Computed maximum atomic spin moments of selected crystals that contain ruthenium

Listed are 9 crystals that contain ruthenium together with their maximum atomic spin moments. The values were calculated in VASP with revTPSS. The structural parameters on which these values rest were obtained in an earlier relaxation with PBEsol. No calculation enters the mean atomic mass, which is determined by the formula of each crystal.

```
crystal                    mean atomic mass (u)  max. spin moment of an atom (μB)
SrRuO3 (I4/mcm)                            47.3                             1.348
SrZrRuPbO6 (I-4)                           58.3                             1.409
Co3Pd2RuSi3 (Amm2)                         63.9                             1.107
Sr2HfRuO6 (I4/m)                           55.1                             1.419
RuPbO3 (cubic perovskite)                  71.3                             1.213
Sr2ZrRuO6 (C2/m)                           46.4                             0.039
Sr2ZrRuO6 (I4/m)                           46.4                             1.427
Ba2TiRuO6 (Pmm2)                           52.0                             0.502
FeRuBi2O6 (R3)                             67.1                             3.748
```

Among the crystals listed, FeRuBi2O6 has the largest maximum atomic spin moment, at 3.748 μB, and Sr2ZrRuO6 (C2/m) the smallest, at 0.039 μB. No consistent relation between the mean atomic mass and the maximum atomic spin moment can be seen in these data.